We calculate the density and formation energy of 13 crystals of space group P4mm with r2SCAN, using VASP, and collect the results in the table below. Unlike the other columns, the mean atomic mass comes directly from the formula rather than from the calculations.

```
crystal       mean atomic mass (u)  density (g/cm³)  formation energy (eV/atom)
BaTiO3                       46.64              5.9                      -3.455
BaSrTaSnO6                   62.06              7.3                      -2.812
BaTiS3                       56.28              4.1                      -1.908
BaTiSe3                      84.42              5.4                      -1.678
YSc2InN4                     43.71              5.7                      -1.550
LaCu2BiSe2O2                 83.12              7.8                      -1.493
TiAlIrRu                     92.03             10.9                      -1.014
Ti5Al10Mo                    37.82              4.0                      -0.446
Be3Pb3Se4S2                  85.72              6.1                      -0.372
Ta2Mo2Si7Ge                  68.59              8.1                      -0.363
Co2AgPd2Si5                  57.90              7.3                      -0.065
NbW2Mo                      139.13             14.2                      -0.055
CuRuMo2                      89.13             10.4                       0.220
```

A higher mean atomic mass largely goes together with a higher density, though not for every pair of crystals. Compared with Co2AgPd2Si5, BaTiSe3 has a higher mean atomic mass (84.42 u against 57.90 u) but a lower density (5.4 g/cm³ against 7.3 g/cm³), contrary to the trend. The larger volume per atom of BaTiSe3, 26.161 Å³ compared with 13.209 Å³ for Co2AgPd2Si5, explains why it falls below Co2AgPd2Si5 in density even though its atoms are heavier. Density is the mean atomic mass divided by this volume.